For each of 11 crystals of the CsCl type, the workflow calculated the maximum zone-centre phonon frequency without LO shift and lattice parameter a with SevenNet-l3i5, using SevenNet. The results are collected in the following table.

| crystal | max. phonon at Γ, no LO shift (cm⁻¹) | a (Å) |
|---|---|---|
| MnHg | 79.8 | 3.3335 |
| MnPd | 132.1 | 3.1275 |
| ScRu | 174.4 | 3.2145 |
| CoRu | 174.6 | 2.8806 |
| MnPt | 191.6 | 3.1274 |
| AlPt | 194.9 | 3.0908 |
| CoPt | 196.0 | 3.0078 |
| CuIr | 199.6 | 2.9756 |
| FePt | 208.5 | 3.0642 |
| SrLi | 210.1 | 4.2465 |
| MgRh | 230.4 | 3.1272 |

Within this set of crystals, the lattice parameter a does not depend on the maximum zone-centre phonon frequency without LO shift in any evident manner. For FePt and SrLi, the maximum zone-centre phonon frequency without LO shift is almost equal, at 208.5 cm⁻¹ and 210.1 cm⁻¹, whereas the lattice parameter a is clearly different, at 3.0642 Å and 4.2465 Å.